This table contains calculated values of the change in volume per atom and density of states near the Fermi level for 10 copper-doped crystals. The calculations were made with r2SCAN in the unnamed code.

| crystal | crystal structure | defect | change in volume (%) | DOS within 0.4 eV of the Fermi level (states/eV per atom) |
|---|---|---|---|---|
| NbN | WC type | Cu-doped, cell of 36 atoms | -0.6 | 0.17 |
| Mg2ZnAg | Heusler | Cu-doped, cell of 32 atoms | -1.1 | 0.25 |
| Mn3N2 | I4/mmm | Cu-doped, cell of 40 atoms | -0.4 | 0.30 |
| Al2CoRu | Heusler | Cu-doped, cell of 32 atoms | -0.3 | 0.33 |
| PdTe2 | CdI2 type | Cu-doped, cell of 27 atoms | -0.4 | 0.47 |
| Nb3Au2 | I4/mmm | Cu-doped, cell of 25 atoms | -1.1 | 0.61 |
| FeIr4 | I4/m | Cu-doped, cell of 30 atoms | -0.1 | 0.78 |
| Zr2Fe | I4/mcm | Cu-doped, cell of 24 atoms | 0.6 | 0.94 |
| Ru | fcc | Cu-doped, cell of 27 atoms | -0.3 | 0.98 |
| TiCo2 | cubic Laves | Cu-doped, cell of 24 atoms | 0.7 | 1.31 |

The change in volume per atom mostly increases along with the density of states near the Fermi level. This does not hold for Cu-doped Nb3Au2 and Cu-doped Mn3N2. The density of states near the Fermi level of Cu-doped Nb3Au2 is higher, 0.61 states/eV per atom against 0.30 states/eV per atom, while its change in volume per atom is smaller, -1.1 % against -0.4 %. Among the crystals listed, the density of states near the Fermi level is highest for Cu-doped TiCo2 at 1.31 states/eV per atom and lowest for Cu-doped NbN at 0.17 states/eV per atom.